# Computed mean nearest-neighbour distance and ionisation energy across films that contain oxygen

Here we present mean nearest-neighbour distance and ionisation energy for 9 films that contain oxygen, all calculated with PBEsol in Quantum ESPRESSO 7.5.

```
crystal	crystal structure	film	mean nearest-neighbour distance (Å)	ionisation energy (eV)
BaO(110)	rock salt	5.9 Å	2.65	2.57
MgZnO2(11-20)	R-3m	6.0 Å	2.00	4.91
HfO2(001)	rutile	9.6 Å	1.97	6.10
Ti3Zn2O8(0001)	R-3m	14.1 Å	1.93	6.61
GaInCu2O4(10-10)	P-3m1	8.2 Å	1.89	5.03
Cd2As2O7(110)	C2/m	5.5 Å	1.81	7.50
ZrSi3O8(010)	Cmmm	9.5 Å	1.77	6.68
Al2O3(001)	C2/m	5.5 Å	1.75	6.62
Al2Ge2O7(001)	C2/c	9.1 Å	1.75	7.98
```

Crystals with a larger mean nearest-neighbour distance tend to have a lower ionisation energy. Compare Cd2As2O7(110) and Al2O3(001): the mean nearest-neighbour distance is larger for Cd2As2O7(110) (1.81 Å against 1.75 Å), while the ionisation energy of Cd2As2O7(110) is higher (7.50 eV against 6.62 eV). At the two ends of the ionisation energy range sit Al2Ge2O7(001), with 7.98 eV, and BaO(110), with 2.57 eV.